Calculated substitution energy and change in volume per atom of point defects in crystals that contain tantalum

Below are the substitution energy and change in volume per atom of 9 point defects in crystals that contain tantalum. All values were calculated with PBEsol, using VASP.

```
crystal      crystal structure                      defect  substitution energy (eV)  change in volume (%)
Ta4SeS                    P4mm  Br-doped, cell of 24 atoms                       1.5                 14.27
TaCo4Mo                  F-43m  Au-doped, cell of 24 atoms                       1.2                  2.96
TaCo2              cubic Laves   W-doped, cell of 24 atoms                       0.7                  2.53
TaNb2C3                  P-3m1   V-doped, cell of 24 atoms                       0.6                 -1.44
TaAlFe2                Heusler  Mn-doped, cell of 32 atoms                       0.5                  0.12
TaCrO4                    Cmmm  Nb-doped, cell of 24 atoms                       0.5                 -0.20
TiTaAl12Mo2             I4/mmm  Si-doped, cell of 32 atoms                       0.4                 -0.19
TaWN2                    P-6m2   C-doped, cell of 36 atoms                       0.1                  0.16
Ba4Ta2O9                P6_3/m  Sr-doped, cell of 30 atoms                      -0.8                 -3.56
```

The change in volume per atom and the substitution energy tend to rise together. Compare C-doped TaWN2 with V-doped TaNb2C3: the change in volume per atom is 0.16 % and -1.44 %, so C-doped TaWN2 has the larger change in volume per atom. The substitution energy of C-doped TaWN2 (0.1 eV) is nevertheless lower than that of V-doped TaNb2C3 (0.6 eV).

The defects are neutral, and their energies refer to atoms exchanged with the pure elements.